### Volume per atom, minimum direct gap, effective hole mass and effective electron mass of crystals that contain selenium

Here we look at 17 crystals that contain selenium. For each of them the table gives the volume per atom, minimum direct gap, effective hole mass and effective electron mass, calculated with SCAN in GPAW.

| crystal | volume per atom (Å³) | minimum direct gap (eV) | hole mass (mₑ) | electron mass (mₑ) |
|---|---|---|---|---|
| Be4SeS3 (P-43m) | 15.102 | 3.128 | 0.4 | 0.34 |
| CuBSe2 (I-42d) | 16.734 | 1.705 | 0.4 | 0.42 |
| Zn2Be2SeS3 (P3m1) | 17.662 | 2.793 | 0.4 | 0.39 |
| Zn4SeS3 (P-43m) | 20.100 | 2.378 | 0.4 | 0.18 |
| MgSe (rock salt) | 20.430 | 3.436 | 0.4 | 0.30 |
| Zn2Cd2SeS3 (P3m1) | 22.956 | 1.580 | 0.4 | 0.15 |
| MgSn2SeS2 (I4/mmm) | 23.741 | 0.897 | 0.2 | 0.30 |
| Zn3TeSe2 (I-4m2) | 24.233 | 1.510 | 0.3 | 0.11 |
| MgPb2SeS2 (I4/mmm) | 24.678 | 1.471 | 0.4 | 0.28 |
| Zn2TeSe (P3m1) | 25.207 | 0.949 | 0.3 | 0.12 |
| Cd4SeS3 (P-43m) | 25.922 | 1.292 | 0.3 | 0.13 |
| K3SeF (Pm-3m) | 26.035 | 2.992 | 0.9 | 0.31 |
| Mg3TeSe2 (I-4m2) | 28.471 | 2.730 | 0.8 | 0.22 |
| CdSe (zinc blende) | 28.485 | 0.950 | 0.2 | 0.09 |
| PbSe (rock salt) | 29.124 | 0.541 | 0.1 | 0.14 |
| Y2Se2S (P-6m2) | 29.615 | 1.950 | 0.3 | 0.81 |
| Cd3TeSe2 (I-4m2) | 30.398 | 0.822 | 0.2 | 0.08 |

There is a tendency in the table for the effective hole mass to be larger where the minimum direct gap is larger. MgSe and Mg3TeSe2 are one example that goes against this tendency. MgSe has the larger minimum direct gap (3.436 eV against 2.730 eV), but its effective hole mass is smaller: 0.4 mₑ against 0.8 mₑ. Among the crystals in the table, MgSe has the largest minimum direct gap (3.436 eV), and PbSe has the smallest minimum direct gap (0.541 eV). Among the crystals, 4 contain cadmium. Their mean minimum direct gap is 1.161 eV, against 2.037 eV for the other crystals.